Density and mean nearest-neighbour distance for crystals of space group R3m that contain germanium

Calculations with SevenNet-l3i5 in SevenNet gave the density and mean nearest-neighbour distance shown here. The table contains 12 crystals of space group R3m that contain germanium. The mean atomic mass was taken from the formula, not from the calculations.

\begin{tabular}{lrrr}
\hline
crystal & density (g/cm³) & mean nearest-neighbour distance (Å) & mean atomic mass (u) \\
\hline
Si4Ge & 2.92 & 2.38 & 37 \\
SiGe2Pb & 5.81 & 2.53 & 95 \\
Pt2Ru2SiGe & 12.02 & 2.46 & 116 \\
SiGe3 & 4.48 & 2.43 & 61 \\
SiGe2Sn & 4.80 & 2.49 & 73 \\
TaGaGeC & 8.08 & 2.12 & 84 \\
VGaGeC & 5.66 & 2.07 & 51 \\
GeSnTeSe & 5.77 & 2.86 & 99 \\
Si3Ge4Sn & 4.34 & 2.45 & 62 \\
Mg2CuGeO4 & 4.90 & 2.12 & 31 \\
GeSnSe2 & 5.58 & 2.79 & 87 \\
NbGaGeC & 5.92 & 2.12 & 62 \\
\hline
\end{tabular}

GeSnTeSe has the largest mean nearest-neighbour distance, with 2.86 Å. VGaGeC has the smallest, with 2.07 Å. A larger mean nearest-neighbour distance tends to go with a higher mean atomic mass. The rule does not hold for every pair. Against the trend, the mean atomic mass of SiGe3 is lower than that of TaGaGeC, at 61 u against 84 u. This holds although the mean nearest-neighbour distance of SiGe3 is larger, at 2.43 Å against 2.12 Å. Pt2Ru2SiGe and Si3Ge4Sn agree closely in mean nearest-neighbour distance, with 2.46 Å and 2.45 Å. They differ clearly in mean atomic mass, with 116 u and 62 u. These calculations do not tell whether each crystal can be made. A few of them have only been described on paper.